Results for crystals of two elements: minimum direct gap and effective electron mass

GPAW 26.7.0 was used with RPBE+D3 to calculate the minimum direct gap and effective electron mass of 7 crystals of two elements. The table gives the results. Before these calculations, the structures had been relaxed with PBEsol. Unlike the other columns, the mean atomic mass is fixed by the formula. It was not calculated.

```
crystal,minimum direct gap (eV),mean atomic mass (u),electron mass (mₑ)
BN (wurtzite),8.4,12,0.58
SiO2 (P3_221),6.4,20,0.51
MgO (rock salt),4.8,20,0.35
BP (wurtzite),2.8,21,0.34
BAs (wurtzite),2.3,43,0.31
SnO2 (P3_221),2.0,50,0.34
BeTe (zinc blende),3.9,68,0.29
```

In most pairs of crystals, the one with the higher mean atomic mass has the smaller effective electron mass. SnO2 is an exception. Its mean atomic mass is higher than that of BAs, 50 u against 43 u. Yet its effective electron mass is larger, 0.34 mₑ against 0.31 mₑ. The effective electron mass is largest for BN and smallest for BeTe. The values are 0.58 mₑ and 0.29 mₑ.